### Results for crystals that contain gallium: mean nearest-neighbour distance, Fermi velocity and band gap

The table below lists the mean nearest-neighbour distance, Fermi velocity and band gap of 6 crystals that contain gallium, all calculated with LDA in VASP.

| crystal | structure | mean nearest-neighbour distance (Å) | mean Fermi velocity (×10⁵ m/s) | band gap (eV) |
|---|---|---|---|---|
| GaAgO2 | P3m1 | 1.92 | 1.35 | 0.000 |
| HfZn2Ga | P4/mmm | 2.75 | 7.23 | 0.000 |
| GaCuO2 | R3m | 1.88 | 1.84 | 0.000 |
| LiGa2Ir | Heusler | 2.58 | 8.26 | 0.000 |
| Ce3Ga | Cu3Au type | 3.16 | 1.48 | 0.000 |
| GaGe2Sn | Pmm2 | 2.74 | 10.80 | 0.000 |

If you sort by mean nearest-neighbour distance, Ce3Ga comes out on top with 3.16 Å, while GaCuO2 sits at the bottom with 1.88 Å. In this table, Fermi velocity and mean nearest-neighbour distance do not appear to be related in any clear way. The band gaps here come from LDA, which usually underestimates them compared with measurement.